## Calculated Young's modulus and Poisson's ratio for crystals that contain sulfur

For this exercise we calculated the Young's modulus and Poisson's ratio of 16 crystals that contain sulfur with PET-OMAD-S, using UPET 0.3.1, and collected the results in the table.

```
crystal,structure,Young's modulus (GPa),Poisson's ratio
OsAsS,P2_1/c,272.9,0.230
Al2CS,P3m1,150.2,0.244
W2S5O,I4/mmm,112.0,0.340
Ca2MgS3,P-3m1,100.8,0.237
CuGePS,R3m,96.0,0.311
ScAgTeS,Pmm2,77.0,0.259
BaAgSF,P4/nmm,71.8,0.288
Sr4Te3S,Pm-3m,59.7,0.263
AgBiS2,R-3m,54.3,0.364
Na2Nb3TeS6,P-62m,53.9,0.368
Al3GaAg4S8,C2,53.0,0.375
Mg5ZnSeS5,P2,48.8,0.356
Sc2CS,P3m1,46.6,0.404
InBiS2,P2_1/m,41.4,0.339
CdHgS2,Cm,41.4,0.384
Cs5KS6,Amm2,17.8,0.312
```

Compare the Poisson's ratio with the Young's modulus: where the first is higher, the second is usually lower. A counterexample is found in W2S5O and Sr4Te3S: 0.340 against 0.263 in Poisson's ratio, so W2S5O has the higher Poisson's ratio, but 112.0 GPa against 59.7 GPa in Young's modulus, so its Young's modulus is higher. The Poisson's ratio ranges from 0.230 for OsAsS to 0.404 for Sc2CS.